**Computed Poisson's ratio, Debye temperature and volume per atom for a set of crystals of three elements**

We calculated the Poisson's ratio, Debye temperature and volume per atom of 17 crystals of three elements with PBE, using VASP 6.6.1, and collect the results in the table below.

| crystal | structure | Poisson's ratio | elastic Debye temperature (K) | volume per atom (Å³) |
|---|---|---|---|---|
| CdHg3Se4 | P-43m | 0.35 | 151 | 30.584 |
| BaSrCl4 | Pmmn | 0.33 | 204 | 31.253 |
| ZrTaSi2 | R-3m | 0.32 | 349 | 18.279 |
| Li2InPb | Heusler | 0.31 | 178 | 21.208 |
| CoNiCu | I4mm | 0.30 | 441 | 11.253 |
| LiAsO2 | R-3m | 0.30 | 483 | 10.862 |
| Cs2SnI6 | Fm-3m | 0.29 | 81 | 48.567 |
| WSiC2 | R3m | 0.28 | 543 | 11.776 |
| MgSn3Se4 | Pm-3m | 0.26 | 252 | 26.395 |
| K2LiSb | Cmcm | 0.26 | 186 | 36.282 |
| Ta4SiC3 | Pm-3m | 0.25 | 494 | 12.678 |
| Sn3TeSe2 | P-3m1 | 0.24 | 231 | 29.291 |
| ZrAlB4 | Pmmm | 0.24 | 832 | 9.447 |
| GaAlAs2 | P-4m2 | 0.24 | 351 | 23.666 |
| SiGe2Sn | P-4m2 | 0.23 | 318 | 25.657 |
| Sc3PbC | Pm-3m | 0.19 | 432 | 19.009 |
| SiGe3C4 | P-43m | 0.17 | 790 | 11.755 |

A larger volume per atom is, for most of the crystals, accompanied by a lower Debye temperature. This trend is not without exceptions. MgSn3Se4 has a larger volume per atom than Li2InPb (26.395 Å³ against 21.208 Å³), yet its Debye temperature is higher (252 K against 178 K). The same kind of exception also holds for WSiC2 and CoNiCu, where the volume per atom of WSiC2 (11.776 Å³) is larger than that of CoNiCu (11.253 Å³), although the Debye temperature of WSiC2 (543 K) is higher than the 441 K of CoNiCu. Values of the Debye temperature span the interval between 81 K, found for Cs2SnI6, and 832 K, found for ZrAlB4.